We calculate the density and formation energy of 11 crystals of space group Cmcm with PBEsol, running VASP, and collect the results in this table. The mean atomic mass column needs only the formula of each crystal, not a calculation.

```
crystal	density (g/cm³)	mean atomic mass (u)	formation energy (eV/atom)
ZrTa2C3	11.8	81.53	-0.766
AuPd2	14.8	136.60	-0.057
Mo3B	9.6	74.67	-0.210
CoB	7.6	34.87	-0.460
TaNbO5	4.5	50.55	-2.689
MgTeO4	4.5	35.98	-1.535
MnAl6	3.4	30.98	-0.182
Al4O5	3.4	20.88	-2.652
AlRe3	16.7	146.40	0.033
MgVO3	3.0	24.65	-2.610
Cs2LiTe3	4.0	109.26	-0.759
```

The data show a tendency for the mean atomic mass to follow the density, so crystals with a higher density mostly show a higher mean atomic mass. Compare CoB with Cs2LiTe3: CoB has a higher density (7.6 g/cm³ against 4.0 g/cm³), and still its mean atomic mass is lower (34.87 u against 109.26 u).

Cs2LiTe3 is less dense than CoB despite its heavier atoms. The reason is the volume per atom, 45.1 Å³ for Cs2LiTe3 against 7.6 Å³ for CoB. At 16.7 g/cm³, the density of AlRe3 is the highest in the table. MgVO3 sits at the other end with 3.0 g/cm³.